## Crystals that contain europium: net spin moment per atom and formation energy

Below are the calculated net spin moment per atom and formation energy of 15 crystals that contain europium. The calculations used PBE+U as implemented in VASP.

| crystal | structure | net moment per atom (μB) | formation energy (eV/atom) |
|---|---|---|---|
| Eu6Zn23Si | Fm-3m | 0.00 | -0.18 |
| LaEuMgCu11 | Pmc2_1 | 0.51 | -0.08 |
| EuLu2Se4 | Pnma | 1.00 | -2.19 |
| Eu2In16Pt3Rh4 | Cmmm | 0.57 | -0.40 |
| EuCdO2 | P6_322 | 1.75 | -2.06 |
| EuPt4Ge12 | Im-3 | 0.41 | -0.36 |
| EuZn2Sn2 | P4/nmm | 0.00 | -0.35 |
| Eu2Zn3Ga2Cu12 | R-3m | 0.76 | -0.09 |
| EuAl9Pt | P6_3/mmc | 0.65 | -0.36 |
| EuFe4Ge2 | P4_2/mnm | 0.27 | -0.13 |
| Eu6TlFeNi | Immm | 4.75 | -0.04 |
| Eu2Zn5Pb | Cmcm | 1.83 | -0.28 |
| Eu3Ni6Si2 | Im-3m | 1.98 | -0.32 |
| Eu4Ga12Pt | Im-3m | 0.00 | -0.45 |
| EuHgSe2 | Pmc2_1 | 0.00 | -1.32 |

Within this set, there is no evident tendency linking formation energy with net spin moment per atom. The formation energy ranges from -2.19 eV/atom for EuLu2Se4 to -0.04 eV/atom for Eu6TlFeNi.